Listed below are 9 silver-doped crystals. Their substitution energy and change in volume per atom were calculated in SevenNet 0.13.0 with SevenNet-0.

| crystal | crystal structure | defect | substitution energy (eV) | change in volume (%) |
|---|---|---|---|---|
| Li5Tl2 | R-3m | Ag-doped, cell of 28 atoms | 0.239 | -1.408 |
| PdTe | NiAs type | Ag-doped, cell of 32 atoms | 0.734 | 1.043 |
| FeRh | CsCl type | Ag-doped, cell of 32 atoms | 1.056 | 0.625 |
| ZnSe | wurtzite | Ag-doped, cell of 36 atoms | 1.331 | 0.869 |
| PtIrSi2 | P2_1/m | Ag-doped, cell of 32 atoms | 1.719 | 1.231 |
| Os | hcp | Ag-doped, cell of 36 atoms | 2.543 | 0.879 |
| MgPt5P | P4/mmm | Ag-doped, cell of 28 atoms | 2.688 | 0.641 |
| TiSiO4 | Cmmm | Ag-doped, cell of 24 atoms | 9.895 | 6.255 |
| Ta2O5 | C2/c | Ag-doped, cell of 28 atoms | 12.967 | 1.661 |

Of all entries, Ag-doped Ta2O5 has the highest substitution energy and Ag-doped Li5Tl2 the lowest substitution energy, with 12.967 eV and 0.239 eV. On the whole, the larger the change in volume per atom, the higher the substitution energy. Ag-doped PdTe and Ag-doped MgPt5P go against this. Ag-doped PdTe has the larger change in volume per atom (1.043 % against 0.641 %) but a lower substitution energy (0.734 eV against 2.688 eV).